## Formation energies for a set of crystals of space group P3m1

We calculated the formation energies of 8 crystals of space group P3m1. The method was rev-vdW-DF2, and the program was Quantum ESPRESSO 7.5. The results fill the table below. One column needs no calculation. The mean atomic mass comes straight from the formula.

```
crystal      mean atomic mass (u)  formation energy (eV/atom)
ScGe2BiTe5                  115.2                       −0.44
Hf3TaTe6Se2                 136.7                       −0.68
ScAlB2N4                     18.7                       −0.70
Sc2Ge2Se2S3                  54.4                       −1.17
Mo2TeSe                      99.6                        0.14
ZrSn3Te3Se5                 102.1                       −0.48
W2TeS3                       98.6                       −0.69
TiTeSe                       84.8                       −0.95
```

The formation energy ranges from −1.17 eV/atom for Sc2Ge2Se2S3 up to 0.14 eV/atom for Mo2TeSe. The mean atomic mass and the formation energy tend to rise together. Where the mean atomic mass is higher, the formation energy is usually higher too. Hf3TaTe6Se2 and Mo2TeSe go against the trend. The mean atomic mass is 136.7 u for Hf3TaTe6Se2 and 99.6 u for Mo2TeSe. But the formation energy is −0.68 eV/atom for Hf3TaTe6Se2 and 0.14 eV/atom for Mo2TeSe, so it is lower for Hf3TaTe6Se2. Compare Mo2TeSe and W2TeS3. Their mean atomic mass barely differs: 99.6 u against 98.6 u. Their formation energy does: 0.14 eV/atom against −0.69 eV/atom.

Not every crystal here may be possible to make. Calculations of this kind cannot settle that, and some of these crystals exist only on paper.